The values in the following table are the minimum optical phonon frequency, elastic constant C11 and bulk modulus of 18 crystals that contain germanium. I obtained them from MACE-MPA-0 calculations carried out in MACE.

| crystal | structure | min. optical phonon at Γ (cm⁻¹) | C11 (GPa) | bulk modulus (GPa) |
|---|---|---|---|---|
| NbGeC2 | P3m1 | 26 | 269.2 | 177.0 |
| CeCuAgGe2 | I-4m2 | 38 | 141.5 | 86.0 |
| SiGe11 | P3m1 | 43 | 139.8 | 74.7 |
| Pd6SiGeSn | P-6 | 46 | 190.3 | 137.1 |
| SiGe9 | R3m | 49 | 140.0 | 74.8 |
| Pd6SiGe2 | P-62m | 61 | 231.6 | 160.0 |
| BaSi3GeO9 | P-6c2 | 65 | 197.3 | 120.1 |
| Fe6Ge2C | P-62m | 67 | 243.5 | 164.1 |
| CoWSi2Ge2 | P4/mmm | 76 | 274.8 | 173.9 |
| Mn6GePbC2 | P4/mmm | 77 | 223.8 | 117.7 |
| Hf3Co3SiGe2 | P-6 | 80 | 258.1 | 174.3 |
| Fe3Co6Si2Ge | P-3m1 | 87 | 383.3 | 228.4 |
| Mn3FeGe4 | R3 | 105 | 203.5 | 107.9 |
| ZrTiGe | P-62m | 120 | 241.9 | 140.6 |
| AlCoRuGe | P4mm | 139 | 348.1 | 214.6 |
| Mg2NbGeO6 | R3 | 140 | 249.0 | 134.5 |
| MgGePN | P3m1 | 144 | 170.7 | 101.3 |
| Co8Si7Ge | R3 | 156 | 414.9 | 245.1 |

On the whole, the elastic constant C11 is higher where the bulk modulus is higher. The elastic constant C11 of Pd6SiGeSn is lower than that of Mn6GePbC2 (190.3 GPa against 223.8 GPa), even though Pd6SiGeSn has the higher bulk modulus (137.1 GPa against 117.7 GPa). No crystal here exceeds the bulk modulus of Co8Si7Ge, which is 245.1 GPa, and none falls below that of SiGe11, which is 74.7 GPa. Averaged over the 5 crystals that contain cobalt, the bulk modulus comes to 207.3 GPa, against 122.8 GPa for the rest.